**Calculated lattice parameter c, transverse speed of sound and shear modulus for crystals of the NiAs type**

The table lists 12 crystals of the NiAs type together with their lattice parameter c, transverse speed of sound and shear modulus. All values were calculated with PBEsol in SIESTA 5.4.2.

| crystal | c (Å) | transverse speed of sound (km/s) | shear modulus (GPa) |
|---|---|---|---|
| HfSe | 7.47 | 2.858 | 92.85 |
| ZrSe | 7.45 | 3.335 | 80.38 |
| YSb | 7.42 | 2.530 | 37.80 |
| ZrS | 7.02 | 3.904 | 90.77 |
| ScTe | 6.99 | 2.435 | 34.32 |
| NbP | 6.69 | 4.274 | 120.41 |
| ScSe | 6.68 | 3.141 | 50.61 |
| ScS | 6.38 | 4.301 | 67.87 |
| AlP | 5.78 | 4.100 | 50.36 |
| PdTe | 5.64 | 1.561 | 22.19 |
| ScN | 5.48 | 5.499 | 128.07 |
| AlN | 4.88 | 6.804 | 184.13 |

For most crystals here, the shear modulus and the transverse speed of sound change in the same direction. A higher shear modulus usually comes with a higher transverse speed of sound. HfSe and AlP go against this tendency. HfSe has the higher shear modulus of the two (92.85 GPa and 50.36 GPa), but its transverse speed of sound of 2.858 km/s is lower than that of AlP, which is 4.100 km/s.

A further exception comes from ZrS and ScS. Here ZrS has a higher shear modulus of 90.77 GPa, while ScS has 67.87 GPa. Even so, the transverse speed of sound of ZrS is lower: 3.904 km/s against 4.301 km/s. Down the group, the shear modulus decreases at every step: ScS 67.87 GPa, ScSe 50.61 GPa, ScTe 34.32 GPa.